# Computed density, maximum zone-centre phonon frequency without LO shift, volume per atom and minimum direct gap for crystals of four elements

Calculated values, PBEsol in SIESTA 5.4.2: density, maximum zone-centre phonon frequency without LO shift, volume per atom and minimum direct gap for 8 crystals of four elements, one row per crystal.

| crystal | density (g/cm³) | max. phonon at Γ, no LO shift (cm⁻¹) | volume per atom (Å³) | minimum direct gap (eV) |
|---|---|---|---|---|
| RbBa2PCl2 (P-6m2) | 3.72 | 257 | 34.3 | 1.5 |
| Cs2Pb2I3Br3 (Cmmm) | 4.76 | 134 | 45.4 | 1.3 |
| Na2YSe2F (Cmmm) | 3.65 | 386 | 23.7 | 1.6 |
| ScAlBi2O6 (R-3) | 8.07 | 697 | 12.1 | 2.4 |
| Rb2TiBr2Cl4 (Imm2) | 3.53 | 341 | 27.2 | 1.4 |
| NaSnBr2F (P4/mmm) | 3.49 | 217 | 30.5 | 0.3 |
| MgZn2CdTe4 (Pm) | 5.28 | 275 | 30.6 | 1.3 |
| GaInAsP (P3m1) | 4.92 | 319 | 24.5 | 0.2 |

Of all rows, ScAlBi2O6 shows the highest maximum zone-centre phonon frequency without LO shift, at 697 cm⁻¹. The lowest maximum zone-centre phonon frequency without LO shift belongs to Cs2Pb2I3Br3, at 134 cm⁻¹. The maximum zone-centre phonon frequency without LO shift and the volume per atom tend to move in opposite directions in this table, although a few rows break the pattern. I note RbBa2PCl2 as an exception. Against NaSnBr2F, it has the higher maximum zone-centre phonon frequency without LO shift (257 cm⁻¹ against 217 cm⁻¹), while its volume per atom is larger (34.3 Å³ against 30.5 Å³).